Surface energy and density of states near the Fermi level of films with (11-20) faces: calculated values

Below are the surface energy and density of states near the Fermi level of 9 films with (11-20) faces, all calculated with PBE using CP2K 2026.2.

| crystal | crystal structure | film | surface energy (J/m²) | DOS within 0.2 eV of the Fermi level (states/eV per atom) |
|---|---|---|---|---|
| ZrNbC2(11-20) | R-3m | 4.9 Å | 3.285 | 0.5 |
| Ti2CN(11-20) | R-3m | 6.1 Å | 3.164 | 0.6 |
| Rh2Ir(11-20) | CdI2 type | 6.8 Å | 2.615 | 1.7 |
| TaC(11-20) | P6_3/mmc | 5.6 Å | 2.449 | 0.4 |
| TiNbInC(11-20) | P-6m2 | 6.3 Å | 2.132 | 0.6 |
| TiNiSi4(11-20) | R-3m | 7.3 Å | 1.445 | 0.5 |
| CoPtSi4(11-20) | R-3m | 3.9 Å | 1.368 | 0.4 |
| ZnInNiSb(11-20) | P3m1 | 8.5 Å | 0.747 | 0.6 |
| YTe(11-20) | NiAs type | 6.4 Å | 0.731 | 0.8 |

At the top of the surface energy range is ZrNbC2(11-20) with 3.285 J/m², and at the bottom is YTe(11-20) with 0.731 J/m². Knowing the surface energy of a crystal in this set says little about its density of states near the Fermi level. The 4 crystals that contain carbon have a mean surface energy of 2.758 J/m², the others a mean of 1.381 J/m².